# Calculated densities of states near the Fermi level in crystals of two elements

Here 9 crystals of two elements are listed with densities of states near the Fermi level. These values were calculated in CP2K with PBE. Relaxation of the structures was done separately, with PBEsol. No calculation enters the mean atomic mass. It is fixed by the composition.

| crystal | structure | DOS within 0.2 eV of the Fermi level (states/eV per atom) | mean atomic mass (u) |
|---|---|---|---|
| WN | wurtzite | 0.7 | 99 |
| Ni2P | P-62m | 0.6 | 49 |
| Ta2Ni | I4/mcm | 1.0 | 140 |
| AlCo | CsCl type | 0.4 | 43 |
| Nb3Pt | Pm-3n | 1.2 | 118 |
| MnSi | P2_13 | 0.5 | 42 |
| FeNi | P4/mmm | 0.6 | 57 |
| RuO2 | I4_1/amd | 0.7 | 44 |
| HfCo2 | cubic Laves | 1.2 | 99 |

The table shows a tendency. As the mean atomic mass grows, the density of states near the Fermi level mostly grows as well. Compare FeNi with RuO2. The mean atomic mass of FeNi is higher: 57 u against 44 u. The density of states near the Fermi level of FeNi is lower: 0.6 states/eV per atom against 0.7 states/eV per atom.